**Maximum atomic spin moment and density of states near the Fermi level of crystals that contain cobalt**

This table covers 8 crystals that contain cobalt. The columns give maximum atomic spin moment and density of states near the Fermi level, calculated with LDA (VWN) using FLEUR. All structures come from an earlier relaxation with LDA.

| crystal | max. spin moment of an atom (μB) | DOS within 0.2 eV of the Fermi level (states/eV per atom) |
|---|---|---|
| Mn2CoAuO4 (Pmmm) | 4.0 | 0.4 |
| Mn2Co4GeSb (R-3m) | 3.0 | 0.6 |
| Mn2Co4SiSb (R-3m) | 2.9 | 0.7 |
| FeCo (CsCl type) | 2.6 | 0.9 |
| Co2B (I4/mcm) | 0.8 | 1.1 |
| Fe3Co (Cmmm) | 2.2 | 1.2 |
| Co3Ni3Pt2 (P-4m2) | 1.7 | 1.3 |
| CoNi2Pd3 (C2/m) | 1.9 | 1.3 |

For the 3 crystals that contain manganese, the mean density of states near the Fermi level is 0.6 states/eV per atom. For the rest it is 1.2 states/eV per atom. As a tendency, a higher density of states near the Fermi level goes with a smaller maximum atomic spin moment. CoNi2Pd3 and Co2B go against the tendency. The density of states near the Fermi level is higher for CoNi2Pd3, at 1.3 states/eV per atom against 1.1 states/eV per atom. Its maximum atomic spin moment is still larger, at 1.9 μB against 0.8 μB.